**Summary of calculated band gaps in crystals that contain silicon**

For 6 crystals that contain silicon, the table gives the band gaps. These are calculated values, obtained with r2SCAN+rVV10 in the unnamed code. The mean atomic mass is not a result of the calculations. It follows directly from the formula.

```
crystal  structure  band gap (eV)  mean atomic mass (u)
SiRh2         Pnma            0.0                 77.97
MoSi2       P6_222            0.1                 50.71
SiI4          Pa-3            3.0                107.14
SiS2         I-42d            3.4                 30.74
SiO2      P4_12_12            6.3                 20.03
SiO2        Cmc2_1            6.4                 20.03
```

In this table, SiO2 (Cmc2_1) has the largest band gap, at 6.4 eV, and SiRh2 the smallest, at 0.0 eV. In general, crystals with a higher mean atomic mass have a smaller band gap, although the relation is only approximate. Compare SiI4 and SiRh2. The mean atomic mass is higher for SiI4 (107.14 u against 77.97 u), but the band gap of SiI4 is larger (3.0 eV against 0.0 eV), contrary to the trend.